Volume per atom and density for a set of crystals of two elements

For 11 crystals of two elements, we calculated the volume per atom and density using r2SCAN as implemented in VASP, and the results are collected here. The mean atomic mass is not a calculated result but follows directly from the formula.

| crystal | structure | volume per atom (Å³) | density (g/cm³) | mean atomic mass (u) |
|---|---|---|---|---|
| B3H5 | Cmc2_1 | 9.6 | 0.8 | 4.7 |
| AlCl | rock salt | 28.2 | 1.8 | 31.2 |
| CdO2 | Pn-3m | 17.4 | 4.6 | 48.1 |
| SiGe | wurtzite | 21.3 | 3.9 | 50.4 |
| K2Se | antifluorite | 37.7 | 2.3 | 52.4 |
| NiGe | P4/mmm | 12.6 | 8.7 | 65.7 |
| GaCd2 | fluorite | 22.5 | 7.2 | 98.2 |
| SnSe | Pnma | 28.3 | 5.8 | 98.8 |
| TaSe2 | CdI2 type | 23.5 | 8.0 | 113.0 |
| TaAs | rock salt | 18.0 | 11.8 | 127.9 |
| Tl3O | Cu3Au type | 23.3 | 11.2 | 157.3 |

In this set, the density spans 0.8 g/cm³ (B3H5) to 11.8 g/cm³ (TaAs). As a general tendency, the mean atomic mass is higher in crystals whose density is higher. CdO2 and K2Se go against this trend: CdO2 has the higher density of the two (4.6 g/cm³ against 2.3 g/cm³), yet its mean atomic mass is lower (48.1 u against 52.4 u). K2Se has heavier atoms than CdO2, yet it is less dense. The reason is the volume per atom, 37.7 Å³ for K2Se against 17.4 Å³ for CdO2. NiGe and SnSe do not follow the tendency either, since NiGe has the higher density (8.7 g/cm³ vs. 5.8 g/cm³) while its mean atomic mass is lower than that of SnSe (65.7 u vs. 98.8 u). The lower density of SnSe compared with NiGe follows from its volume per atom of 28.3 Å³ against 12.6 Å³, which outweighs its heavier atoms.